Calculated formation energy and elastic constant C44 for crystals that contain molybdenum

Below are the formation energy and elastic constant C44 of 9 crystals that contain molybdenum. All values were calculated with r2SCAN+D3(BJ) in the unnamed plane-wave code.

| crystal | formation energy (eV/atom) | C44 (GPa) |
|---|---|---|
| HfMoS4 (P-6m2) | -1.272 | 9 |
| NbMoS4 (P-6m2) | -1.155 | 12 |
| TaMoS4 (P-6m2) | -1.157 | 12 |
| MoS2 (P6_3/mmc) | -1.067 | 17 |
| WMoS4 (P-6m2) | -1.033 | 17 |
| WMoSe2S2 (P-6m2) | -0.830 | 17 |
| MoTeSe (P-6m2) | -0.496 | 18 |
| WMoTe2Se2 (P-6m2) | -0.388 | 19 |
| MoSiSn (P3_212) | 0.007 | 111 |

The highest elastic constant C44 belongs to MoSiSn, at 111 GPa, while HfMoS4 has the lowest, at 9 GPa. The formation energy and the elastic constant C44 tend to rise together: a higher formation energy usually goes with a higher elastic constant C44. For the 6 crystals that contain sulfur, the mean elastic constant C44 comes to 14 GPa. The remaining crystals have a mean of 49 GPa.